### Computed substitution energy and distance to the site's neighbours across lead-doped crystals

Calculated substitution energy and distance to the site's neighbours are given for 19 lead-doped crystals, using HSE06 as implemented in the unnamed code.

<table>
<tr><th>crystal</th><th>crystal structure</th><th>defect</th><th>substitution energy (eV)</th><th>mean distance to neighbours (Å)</th></tr>
<tr><td>InNi3Sn2</td><td>P6/mmm</td><td>Pb-doped, cell of 36 atoms</td><td>0.7</td><td>2.66</td></tr>
<tr><td>SiO2</td><td>P3_221</td><td>Pb-doped, cell of 27 atoms</td><td>8.0</td><td>2.01</td></tr>
<tr><td>Ti2Al2Cu2PtIr</td><td>P-4m2</td><td>Pb-doped, cell of 32 atoms</td><td>2.0</td><td>2.78</td></tr>
<tr><td>Sr4SnO6</td><td>R-3c</td><td>Pb-doped, cell of 44 atoms</td><td>2.8</td><td>2.18</td></tr>
<tr><td>CaAl2O4</td><td>P2_1/m</td><td>Pb-doped, cell of 28 atoms</td><td>8.5</td><td>2.24</td></tr>
<tr><td>Pd9Sn2Bi</td><td>P4/mmm</td><td>Pb-doped, cell of 24 atoms</td><td>0.8</td><td>2.86</td></tr>
<tr><td>Ti2AlN</td><td>P6_3/mmc</td><td>Pb-doped, cell of 32 atoms</td><td>5.3</td><td>2.69</td></tr>
<tr><td>In3Pd2</td><td>P-3m1</td><td>Pb-doped, cell of 30 atoms</td><td>0.9</td><td>2.81</td></tr>
<tr><td>Ba5Ga5Sn</td><td>P-6m2</td><td>Pb-doped, cell of 44 atoms</td><td>0.1</td><td>3.55</td></tr>
<tr><td>ZnSnAs2</td><td>I-42d</td><td>Pb-doped, cell of 32 atoms</td><td>0.7</td><td>2.69</td></tr>
<tr><td>InPd3</td><td>I4/mmm</td><td>Pb-doped, cell of 32 atoms</td><td>0.7</td><td>2.86</td></tr>
<tr><td>Rh</td><td>fcc</td><td>Pb-doped, cell of 27 atoms</td><td>0.6</td><td>2.73</td></tr>
<tr><td>In2Si2O7</td><td>C2/m</td><td>Pb-doped, cell of 33 atoms</td><td>2.7</td><td>2.35</td></tr>
<tr><td>Al2Ru</td><td>Fddd</td><td>Pb-doped, cell of 48 atoms</td><td>3.7</td><td>2.75</td></tr>
<tr><td>ZnSe</td><td>wurtzite</td><td>Pb-doped, cell of 36 atoms</td><td>1.8</td><td>2.87</td></tr>
<tr><td>Al3Ni2</td><td>P-3m1</td><td>Pb-doped, cell of 30 atoms</td><td>1.6</td><td>2.78</td></tr>
<tr><td>GeO2</td><td>P4_2/mnm</td><td>Pb-doped, cell of 24 atoms</td><td>4.1</td><td>2.08</td></tr>
<tr><td>MoP</td><td>WC type</td><td>Pb-doped, cell of 36 atoms</td><td>6.6</td><td>2.64</td></tr>
<tr><td>CoSn2</td><td>I4/mcm</td><td>Pb-doped, cell of 24 atoms</td><td>0.6</td><td>3.15</td></tr>
</table>

Across the set, substitution energy spans 0.1 eV (Pb-doped Ba5Ga5Sn) to 8.5 eV (Pb-doped CaAl2O4). A larger distance to the site's neighbours mostly goes with a lower substitution energy, though not in every case. Compared with Pb-doped Rh, Pb-doped ZnSe has a larger distance to the site's neighbours (2.87 Å versus 2.73 Å) and yet a higher substitution energy (1.8 eV versus 0.6 eV). An additional deviation involves Pb-doped Ti2Al2Cu2PtIr and Pb-doped InNi3Sn2. Despite a larger distance to the site's neighbours of 2.78 Å against 2.66 Å for Pb-doped InNi3Sn2, Pb-doped Ti2Al2Cu2PtIr has a substitution energy of 2.0 eV, which is higher than the value of 0.7 eV for Pb-doped InNi3Sn2. On average, substitution energy is 5.2 eV for the 5 crystals that contain oxygen and 1.9 eV for the rest.